## The defect formation energy and maximum shift of a host atom of point defects in crystals that contain germanium compared

For this exercise we take 10 point defects in crystals that contain germanium and tabulate their defect formation energy and maximum shift of a host atom, values that were calculated with r2SCAN using GPAW 26.7.0.

| crystal | crystal structure | defect | defect formation energy (eV) | max. shift of a host atom (Å) |
|---|---|---|---|---|
| Si2GeSnO8 | C2 | O vacancy (site 3 of 4), cell of 23 atoms | 4.12 | 0.526 |
| Si7Ge | I-42m | Si vacancy (site 1 of 3), cell of 31 atoms | 3.84 | 0.134 |
| Si4Ge5Sn2C | Cm | Ge interstitial, cell of 25 atoms | 3.17 | 0.521 |
| Si3Ge | Pm | Si vacancy (site 3 of 9), cell of 23 atoms | 3.07 | 0.237 |
| Si5Ge7 | R3 | Si vacancy (site 5 of 5), cell of 23 atoms | 3.04 | 0.345 |
| Si10Ge12SnPb | P1 | Si vacancy (site 5 of 10), cell of 23 atoms | 2.57 | 0.453 |
| GeTe | R3m | Te-on-Ge antisite, cell of 32 atoms | 0.69 | 0.234 |
| SiGe | P6_3mc | Li interstitial, cell of 33 atoms | 0.38 | 0.061 |
| SiGe3 | P3m1 | Li interstitial, cell of 37 atoms | 0.28 | 0.064 |
| Si4GeC3 | Amm2 | Si vacancy (next to 3 C), cell of 31 atoms | −0.60 | 1.827 |

No clear connection between the maximum shift of a host atom and the defect formation energy can be read from these values.